Crystals of space group P-43m: calculated densities of states near the Fermi level

Listed here are 6 crystals of space group P-43m together with their densities of states near the Fermi level, as calculated in GPAW at the PBEsol level. These calculations start from structures that had already been relaxed with PBE. Mean atomic masses are taken from the chemical formula rather than from the calculations.

```
crystal   DOS within 0.2 eV of the Fermi level (states/eV per atom)  mean atomic mass (u)
Fe4N                                                          1.312                  47.5
Co4N                                                          1.193                  49.9
Ni4N                                                          0.925                  49.8
In4Sb3N                                                       0.397                 104.8
AlBi3N4                                                       0.389                  88.7
Ga4BiSb3                                                      0.024                 106.6
```

Fe4N has the highest density of states near the Fermi level in the table, at 1.312 states/eV per atom, while Ga4BiSb3 has the lowest, at 0.024 states/eV per atom. There is a broad tendency for the mean atomic mass to fall as the density of states near the Fermi level rises, with some exceptions. Compare Co4N and Ni4N: the density of states near the Fermi level is higher for Co4N (1.193 states/eV per atom as opposed to 0.925 states/eV per atom), yet the mean atomic mass of Co4N is higher, at 49.9 u against 49.8 u.